The formation energy and mean nearest-neighbour distance of crystals that contain iodine

I ran PET-OMAD-S calculations in UPET 0.3.1 for 13 crystals that contain iodine, and the table collects the resulting formation energy and mean nearest-neighbour distance.

| crystal | formation energy (eV/atom) | mean nearest-neighbour distance (Å) |
|---|---|---|
| AuHgTeI (Pmma) | -0.12 | 2.77 |
| CsKAgBiI2Br4 (I-4m2) | -1.11 | 3.03 |
| Cu2HgI4 (I-42m) | -0.35 | 2.62 |
| KAu3IN (P3m1) | 0.14 | 2.39 |
| LiCuI2 (Pmn2_1) | -0.78 | 2.62 |
| CsPbIBr2 (P4/mmm) | -1.30 | 3.22 |
| Y3C2I (P-3m1) | -0.74 | 2.58 |
| K2AgBiI6 (Fm-3m) | -0.89 | 3.18 |
| Ti2IN (P-6m2) | -0.74 | 2.37 |
| Na4I3Cl (Pm-3m) | -1.45 | 3.13 |
| CsPbICl2 (P4/mmm) | -1.39 | 3.11 |
| Cs3KI2Cl2 (I4/mmm) | -1.77 | 3.48 |
| AgHgI2 (P3m1) | -0.15 | 2.86 |

The mean nearest-neighbour distances range from 2.37 Å for Ti2IN up to 3.48 Å for Cs3KI2Cl2. As a rule of thumb, the formation energy and the mean nearest-neighbour distance pull in opposite directions here: where the formation energy is higher, the mean nearest-neighbour distance tends to be smaller. AuHgTeI and Ti2IN break the pattern. With -0.12 eV/atom, AuHgTeI has the higher formation energy (against -0.74 eV/atom for Ti2IN), while its mean nearest-neighbour distance of 2.77 Å is larger than the 2.37 Å of Ti2IN.